Computed volume per atom and Young's modulus of selected crystals of space group P-4m2

Calculations with CHGNet 0.3.0 in the chgnet package supplied the volume per atom and Young's modulus shown below for 11 crystals of space group P-4m2.

```
crystal   volume per atom (Å³)  Young's modulus (GPa)
Mg2SeS                   25.11                     19
GaAlAs2                  23.71                     29
Zn2SeS                   21.79                     50
GaAlP2                   20.90                     49
TaNbV2O8                 12.75                     54
MgHgSe2                  28.97                     17
Cd2SeS                   27.96                     22
GaAlSb2                  29.82                     16
GeSiC2                   11.29                    131
AlInP2                   23.04                     24
Ga2SbAs                  26.71                     24
```

- Of the crystals listed, GaAlSb2 has the largest volume per atom, at 29.82 Å³, and GeSiC2 the smallest, at 11.29 Å³.
- As a rule, though not without exceptions, the crystals whose volume per atom is larger have the lower Young's modulus.
- Compared with AlInP2, GaAlAs2 has the larger volume per atom (23.71 Å³ against 23.04 Å³) and yet the higher Young's modulus (29 GPa against 24 GPa).
- Descending a group in one element gives the series GaAlP2 20.90 Å³, GaAlAs2 23.71 Å³, GaAlSb2 29.82 Å³, and the volume per atom rises at every step.